# Computed values of change in volume per atom, maximum gap near the Fermi level and substitution energy for molybdenum-doped crystals

For 7 molybdenum-doped crystals, the change in volume per atom, maximum gap near the Fermi level and substitution energy were calculated with PBEsol, using VASP, and are given below.

```
crystal    crystal structure                                                             defect  change in volume (%)  max. gap near the Fermi level (eV)  substitution energy (eV)
WO3                   P4/nmm  Mo-doped, −1% biaxial strain in the (001) plane, cell of 32 atoms                   0.2                                 0.4                       0.8
CdAs2O6                P-31m                                         Mo-doped, cell of 27 atoms                   2.1                                 1.9                      -1.5
CdSb2O6                P-31m                                         Mo-doped, cell of 27 atoms                  -0.2                                 1.8                      -0.9
GaInO3                   R32                                         Mo-doped, cell of 40 atoms                  -0.4                                 1.8                       0.9
TaNbO5                    Pm                                         Mo-doped, cell of 28 atoms                  -0.8                                 1.5                       3.5
Sr3V2O8                 R-3m                                         Mo-doped, cell of 26 atoms                   2.1                                 3.5                       3.1
Li2NbAsO6                 R3                                         Mo-doped, cell of 40 atoms                   0.4                                 2.2                       2.8
```

The maximum gap near the Fermi level tended to follow the change in volume per atom. Crystals whose change in volume per atom was larger generally showed a larger maximum gap near the Fermi level. Mo-doped WO3 and Mo-doped GaInO3 went against this. With a change in volume per atom of 0.2 %, Mo-doped WO3 exceeded Mo-doped GaInO3, at -0.4 %, yet the maximum gap near the Fermi level of Mo-doped WO3 was 0.4 eV and thus smaller than the 1.8 eV of Mo-doped GaInO3.

All defects were taken as neutral, with energies referred to atoms exchanged with the pure elements.